# Mean nearest-neighbour distance and density of crystals that contain tin

This table gathers calculated mean nearest-neighbour distance and density for 8 crystals that contain tin. The calculations were done in UPET 0.3.1 with PET-MAD-S 1.6. The column with the mean atomic mass needs no calculation, since the formula fixes it.

| crystal | mean nearest-neighbour distance (Å) | density (g/cm³) | mean atomic mass (u) |
|---|---|---|---|
| Sn3P4 (P6_3/m) | 2.51 | 3.84 | 68.6 |
| Si4GeSn3 (Cm) | 2.49 | 4.37 | 67.6 |
| SiGeSn (Cm) | 2.47 | 4.76 | 73.1 |
| CdSnSb2 (I-42d) | 2.83 | 5.65 | 118.7 |
| SnSiO4 (Pmn2_1) | 1.86 | 5.90 | 35.1 |
| Cd2Sn2Bi3Sb (C2) | 2.86 | 6.73 | 151.4 |
| Hf3Ge4Sn (P3m1) | 2.62 | 7.40 | 118.1 |
| Ag3Au3Sn2 (Pmn2_1) | 2.89 | 12.47 | 144.0 |

On the whole, the mean atomic mass goes up with the mean nearest-neighbour distance: where the mean nearest-neighbour distance is larger, the mean atomic mass tends to be higher too. Sn3P4 and SiGeSn go against this. Although Sn3P4 has the larger mean nearest-neighbour distance of the two, 2.51 Å against 2.47 Å, its mean atomic mass is lower, 68.6 u against 73.1 u.